Calculated change in volume per atom, distance to the site's neighbours and maximum gap near the Fermi level of point defects in crystals that contain oxygen

I calculated the change in volume per atom, distance to the site's neighbours and maximum gap near the Fermi level of 17 point defects in crystals that contain oxygen with r2SCAN in the unnamed plane-wave code and list the results in the table below.

| crystal | crystal structure | defect | change in volume (%) | mean distance to neighbours (Å) | max. gap near the Fermi level (eV) |
|---|---|---|---|---|---|
| NaHO | P2_1/m | 12.5% Ba | 42.7 | 2.896 | 2.44 |
| Y2O3 | Ia-3 | Se-doped, cell of 40 atoms | 2.9 | 2.679 | 3.62 |
| CaO | rock salt | 6.25% Ge | 6.2 | 2.663 | 1.40 |
| Ca3SiO | Imma | 12.5% S | 4.4 | 2.588 | 0.52 |
| Ta2O5 | Cmmm | 2% Se | 0.2 | 2.541 | 1.75 |
| Al2Ga2SnO8 | C2/m | 2.5% Cl | 2.9 | 2.412 | 3.44 |
| TiO2 | rutile | 12.5% La | 15.8 | 2.377 | 2.92 |
| Zn3CdO4 | Pm | Ag-doped, −1.5% biaxial strain in the (001) plane, cell of 32 atoms | 0.4 | 2.186 | 0.23 |
| HfO2 | Pbca | 12.5% Zr | 0.3 | 2.157 | 4.45 |
| SiGeO4 | P2_1/c | 16.7% Sb | 5.6 | 2.029 | 2.74 |
| ZrTi2Pb3O9 | Cmm2 | Ta-doped, cell of 30 atoms | 0.3 | 1.860 | 2.80 |
| SiO2 | rutile | N-doped, +1% biaxial strain in the (001) plane, cell of 24 atoms | 0.6 | 1.821 | 4.22 |
| MgZnO2 | Cmmm | Al-doped, +1.6% biaxial strain in the (001) plane, cell of 32 atoms | 0.0 | 1.805 | 2.37 |
| GaCuO2 | Pna2_1 | 25% Al | -1.6 | 1.772 | 0.41 |
| ScVO4 | I4_1/a | Mn-doped, cell of 24 atoms | -0.4 | 1.701 | 1.63 |
| SrRuP2O8 | C2/m | 12.5% N | 0.9 | 1.675 | 0.75 |
| TaNbV2O10 | Pm | 5% N | 0.2 | 1.668 | 0.74 |

As a rule, though not without exceptions, the crystals with a larger change in volume per atom are also those whose distance to the site's neighbours is larger. Compare SrRuP2O8 with 12.5% N and Ta2O5 with 2% Se. The change in volume per atom of SrRuP2O8 with 12.5% N is larger (0.9 % against 0.2 %), but its distance to the site's neighbours is smaller (1.675 Å against 2.541 Å), contrary to the tendency. NaHO with 12.5% Ba shows the largest change in volume per atom in the table, 42.7 %, while GaCuO2 with 25% Al shows the smallest, -1.6 %.